This screening covers 10 crystals that contain indium. For each crystal, the Young's modulus, longitudinal speed of sound and Poisson's ratio were computed at the PET-MAD-S 1.6 level using UPET.

| crystal | structure | Young's modulus (GPa) | longitudinal speed of sound (km/s) | Poisson's ratio |
|---|---|---|---|---|
| Sc3Al2InN6 | Cm | 209 | 8.00 | 0.29 |
| Al3InAs2N2 | Pm | 125 | 5.96 | 0.28 |
| AlGaIn2P4 | Cm | 98 | 5.49 | 0.27 |
| AlGaIn3P5 | Cm | 94 | 5.30 | 0.27 |
| Al2Ga4In2As5N3 | Pm | 117 | 5.25 | 0.28 |
| InH2F | P4/mmm | 72 | 5.18 | 0.31 |
| AlGa4InAs6 | C222 | 93 | 4.70 | 0.25 |
| GaIn2Sb2As | Cm | 65 | 3.84 | 0.27 |
| In8Sb3As5 | Pm | 58 | 3.77 | 0.31 |
| Ga2InSb3 | P3m1 | 63 | 3.76 | 0.27 |

There is a tendency for longitudinal speed of sound and Young's modulus to move in the same direction. Crystals with a higher longitudinal speed of sound mostly show a higher Young's modulus. AlGaIn2P4 and Al2Ga4In2As5N3 run against this trend. AlGaIn2P4 has the higher longitudinal speed of sound (5.49 km/s against 5.25 km/s). Yet its Young's modulus is lower, at 98 GPa against 117 GPa. Of all crystals listed, Sc3Al2InN6 has the highest longitudinal speed of sound (8.00 km/s). Ga2InSb3 has the lowest longitudinal speed of sound (3.76 km/s).